### Calculated effective hole mass and effective electron mass of crystals that contain selenium

This table holds calculated effective hole mass and effective electron mass for 15 crystals that contain selenium. The calculations used LDA and were run in VASP. The crystal structures were relaxed beforehand with r2SCAN+D3(BJ). The mean atomic mass needs no calculation. It is fixed by the formula. Some of these crystals exist only on paper. Calculations like these cannot show whether all of them can be made.

| crystal | mean atomic mass (u) | hole mass (mₑ) | electron mass (mₑ) |
|---|---|---|---|
| Bi4Te2Se3S (Pm) | 136 | 0.6 | 0.13 |
| BiSbTe2Se (Cm) | 133 | 0.3 | 0.15 |
| Bi4Te2SeS3 (Pm) | 127 | 0.8 | 0.17 |
| WSeS (P-3m1) | 98 | 0.8 | 0.53 |
| In3TeSeS (Cm) | 97 | 0.2 | 0.10 |
| ZrHf3Se3S5 (Pm) | 85 | 0.3 | 0.44 |
| AgBiP2Se6 (R-3) | 85 | 1.7 | 0.20 |
| Ga4TeSe3 (Cm) | 80 | 0.2 | 0.10 |
| Al4Ga2In2Te3Se5 (Pm) | 78 | 0.3 | 0.16 |
| Ga8Te3Se3S2 (Pm) | 78 | 0.3 | 0.12 |
| GaSe (P6_3mc) | 74 | 0.2 | 0.10 |
| Ga8Se5S3 (Cm) | 66 | 0.3 | 0.14 |
| Al5Ga3Te3Se3S2 (Pm) | 64 | 0.3 | 0.47 |
| Se2C (Pnma) | 57 | 1.1 | 1.23 |
| Al8Te3Se3S2 (Pm) | 56 | 0.3 | 0.56 |

The effective hole mass and the effective electron mass tend to increase together in this table. The tendency does not hold for Bi4Te2SeS3 and Al8Te3Se3S2. Here Bi4Te2SeS3 has the larger effective hole mass, 0.8 mₑ against 0.3 mₑ, but a smaller effective electron mass, 0.17 mₑ against 0.56 mₑ.